### Computed change in volume per atom, distance to the site's neighbours and substitution energy for point defects in crystals that contain tellurium

We report the calculated change in volume per atom, distance to the site's neighbours and substitution energy of 10 point defects in crystals that contain tellurium. All values come from rev-vdW-DF2 runs in VASP.

| crystal | crystal structure | defect | change in volume (%) | mean distance to neighbours (Å) | substitution energy (eV) |
|---|---|---|---|---|---|
| NbWTe2S2 | P-6m2 | Fe-doped, cell of 24 atoms | -2.321 | 2.6245 | 0.33 |
| Ge2Sb2Te5 | P-3m1 | Cu-doped, cell of 36 atoms | -2.186 | 2.8651 | 0.50 |
| ZrHfTe2Se2 | P-3m1 | Nb-doped, cell of 24 atoms | -1.847 | 2.8309 | 1.22 |
| NbWTe4 | P-6m2 | P-doped, cell of 24 atoms | -1.616 | 2.4227 | 0.32 |
| TiWTe4 | P-6m2 | As-doped, cell of 24 atoms | -1.344 | 2.5579 | 0.70 |
| GeSb2Te3S | R3m | As-doped, cell of 28 atoms | -1.206 | 3.0375 | 0.26 |
| MoTeSe | P-6m2 | Fe-doped, cell of 24 atoms | -0.479 | 2.4815 | 2.18 |
| NbMoTeSe3 | P3m1 | Sc-doped, cell of 24 atoms | 1.294 | 2.7501 | -0.72 |
| Pt3Te2Se4 | P3m1 | In-doped, cell of 36 atoms | 1.626 | 2.7557 | -0.30 |
| Mo2Te2SeS | P3m1 | In-doped, cell of 24 atoms | 3.061 | 2.7841 | 3.37 |

With 3.37 eV, In-doped Mo2Te2SeS shows the highest substitution energy. Sc-doped NbMoTeSe3 shows the lowest, with -0.72 eV. Knowing the distance to the site's neighbours of a crystal in this table says little about its substitution energy. Crystals that contain molybdenum, 3 in number, average 1.61 eV in substitution energy, while the rest average 0.43 eV.

All defects are neutral, and their energies refer to atoms exchanged with the pure elements.